## Results for crystals of space group P4mm that contain oxygen: lattice parameter a, birefringence, maximum zone-centre phonon frequency without LO shift and refractive index

PBEsol calculations in the unnamed plane-wave code gave the lattice parameter a, birefringence, maximum zone-centre phonon frequency without LO shift and refractive index listed here for 13 crystals of space group P4mm that contain oxygen.

```
crystal    a (Å)  birefringence, extraordinary less ordinary index  max. phonon at Γ, no LO shift (cm⁻¹)  long-wavelength refractive index
RbNbO3     3.825                                             -0.35                                 844.1                             2.063
CsNbO3     3.820                                             -0.29                                 851.8                             2.075
LiNbO3     3.897                                             -0.17                                 747.2                             2.176
NaNbO3     3.917                                             -0.22                                 645.9                             2.327
CaTiO3     3.803                                             -0.13                                 658.4                             2.331
KNbO3      3.970                                             -0.23                                 586.4                             2.398
CaTi2SnO6  3.780                                             -0.19                                 863.3                             2.458
BaCaTi2O6  3.898                                             -0.09                                 806.8                             2.477
BaTiO3     3.955                                             -0.14                                 520.5                             2.491
TiGeO3     3.716                                             -0.02                                 823.8                             2.509
CaTi2PbO6  3.842                                             -0.16                                 833.8                             2.511
ZrSnO3     4.061                                             -0.06                                 587.8                             2.548
PbTiO3     3.860                                             -0.10                                 677.1                             2.644
```

- At the top of the range in birefringence stood TiGeO3 with -0.02, and at the bottom RbNbO3 with -0.35.
- A tendency showed between birefringence and refractive index: the two mostly rose together.
- The comparison of LiNbO3 with KNbO3 ran the other way. With -0.17 against -0.23, LiNbO3 had the higher birefringence, yet its refractive index of 2.176 was lower than the 2.398 of KNbO3.
- The 5 crystals that contain niobium had a mean birefringence of -0.25, the others one of -0.11.
- The series LiNbO3 -0.17, NaNbO3 -0.22, KNbO3 -0.23, RbNbO3 -0.35, CsNbO3 -0.29 replaced one element by the next in its group, and the birefringence changed direction along the way.